This entry collects distance to the site's neighbours and density of states near the Fermi level of 10 point defects in crystals that contain niobium, each obtained with LDA in Quantum ESPRESSO.

```
crystal,crystal structure,defect,mean distance to neighbours (Å),DOS within 0.4 eV of the Fermi level (states/eV per atom)
NbRu3,Cu3Au type,25% Zr,2.77,1.088
NbWS4,P-6m2,"25% Cl, +3% biaxial strain in the (0001) plane",2.54,0.721
NbSe2,–,"4.17% As, sheet",2.58,0.704
NbSbI,P-6m2,25% Te,2.73,0.602
NbCrO4,I-4m2,25% N,1.91,0.456
NbC,rock salt,25% N,2.21,0.386
TaNbCN,P3m1,25% Zr,2.24,0.385
Nb2CS2,–,"Sb-doped, sheet, cell of 35 atoms",2.45,0.293
Hf4Nb2CN5,P-3m1,20% O,2.26,0.283
TiNbSi4,F222,25% Zr,2.86,0.270
```

The table gives no sign of a systematic relation between density of states near the Fermi level and distance to the site's neighbours. The mean density of states near the Fermi level is 0.337 states/eV per atom for the 4 crystals that contain carbon and 0.640 states/eV per atom for all others. The density of states near the Fermi level ranges from 0.270 states/eV per atom for TiNbSi4 with 25% Zr to 1.088 states/eV per atom for NbRu3 with 25% Zr.